Using PBE within SIESTA, we calculated the formation energy, effective hole mass and band gap of 10 crystals that contain aluminium. The results are collected in the table. Values of the mean atomic mass follow from the formula of each crystal and are not calculation results.

```
crystal               structure  formation energy (eV/atom)  mean atomic mass (u)  hole mass (mₑ)  band gap (eV)
YScAl2O6                    R32                      -3.285                  28.4            0.94           4.01
Mg5ZnAl3GaO12                Cm                      -2.499                  24.1            4.83           2.86
YAlO3          cubic perovskite                      -3.257                  32.8            0.75           2.85
LaAl2BO6                    R32                      -2.588                  30.0            1.65           2.78
ZnAl2S4                  spinel                      -1.077                  35.4            0.64           2.49
Al2Ga5As5P2                 R3m                      -0.418                  59.9            0.13           0.65
Al4SbAsP2                  Amm2                      -0.438                  45.8            0.26           0.55
Sc2AlN3                    Immm                      -1.811                  26.5            0.39           0.48
AlB5Sb6                      Cm                       0.361                  67.6            0.21           0.36
AlGaInAs3                    Cm                      -0.364                  72.7            0.07           0.35
```

The effective hole mass ranges from 0.07 mₑ for AlGaInAs3 to 4.83 mₑ for Mg5ZnAl3GaO12. A larger band gap is, for the most part, accompanied by a larger effective hole mass. This tendency is not without exceptions. Although Al2Ga5As5P2 has the larger band gap (0.65 eV against 0.48 eV for Sc2AlN3), its effective hole mass of 0.13 mₑ is smaller than that of Sc2AlN3, 0.39 mₑ.